## Point defects in crystals that contain oxygen: maximum atomic spin moment and density of states near the Fermi level

This table presents the maximum atomic spin moment and density of states near the Fermi level of 13 point defects in crystals that contain oxygen. The values were computed with PBEsol using VASP.

```
crystal,crystal structure,defect,max. spin moment of an atom (μB),DOS within 0.4 eV of the Fermi level (states/eV per atom)
Fe2SeO,Cmmm,"As-doped, cell of 32 atoms",2.79,0.91
BaTi2As2O,P4/mmm,"Mn-doped, cell of 24 atoms",2.75,0.59
Cr2GaAuO4,C2/m,"25% Rh, −1% biaxial strain in the (001) plane",2.70,0.21
Sr3Fe2CuO6,Pmmm,16.7% As,2.70,0.51
Cr3WO8,Cmmm,"Li interstitial, cell of 25 atoms",2.56,0.30
Ba2CoWO6,Fm-3m,"Cr-doped, cell of 40 atoms",2.54,0.23
VO,rock salt,"Sn-doped, cell of 32 atoms",1.99,0.62
Al2NiO4,spinel,"Al vacancy, cell of 27 atoms",1.80,0.31
Hf2TiVO8,P2/m,"O vacancy (next to 2 Hf and 1 V), cell of 23 atoms",1.56,0.32
VO2,P4_2/mnm,"B interstitial, cell of 25 atoms",1.42,0.44
TiV3O8,P2/m,16.7% Sc,1.07,0.35
LiNiSO,P3m1,"O vacancy, cell of 35 atoms",0.38,0.52
HfTi2WO8,Cmm2,"O vacancy (site 3 of 4), cell of 23 atoms",0.00,0.34
```

The density of states near the Fermi level and the maximum atomic spin moment show no evident connection across these crystals. Sr3Fe2CuO6 with 16.7% As and the O vacancy in LiNiSO have nearly the same density of states near the Fermi level, 0.51 states/eV per atom and 0.52 states/eV per atom, yet their maximum atomic spin moments differ clearly, at 2.70 μB and 0.38 μB.